Density, lattice parameter b, Grüneisen parameter and effective electron mass of crystals of space group Cm

Listed below are 6 crystals of space group Cm together with their density, lattice parameter b, Grüneisen parameter and effective electron mass, as obtained from calculations with r2SCAN in VASP.

```
crystal   density (g/cm³)  b (Å)  Grüneisen parameter at 300 K  electron mass (mₑ)
Ga3InN4              6.34  3.271                          0.81                 0.1
B3SbAsP              5.04  3.426                          0.80                 0.3
Ga3AlN4              5.43  3.167                          0.78                 0.2
GaAlN2               4.75  3.146                          0.77                 0.3
Ga3SbAsP             5.09  4.065                          0.76                 0.1
Al3SbAsP             3.55  4.083                          0.56                 0.3
```

Of all crystals listed, Ga3InN4 shows the largest Grüneisen parameter (0.81). At the other end of the range stands Al3SbAsP, with 0.56. The density and the Grüneisen parameter show a broad tendency to go together. Crystals with a higher density mostly also have a larger Grüneisen parameter. Against this tendency, Ga3AlN4 has a higher density than B3SbAsP (5.43 g/cm³ and 5.04 g/cm³) but a smaller Grüneisen parameter (0.78 and 0.80). Along the series B3SbAsP 0.80, Al3SbAsP 0.56, Ga3SbAsP 0.76, in which a single element is replaced by the next one down its group, the Grüneisen parameter does not change monotonically. The 3 crystals that contain aluminium have a mean Grüneisen parameter of 0.70, compared with 0.79 for the remaining ones.

The results say nothing about whether every crystal listed can be produced. Some of them are known only from calculations.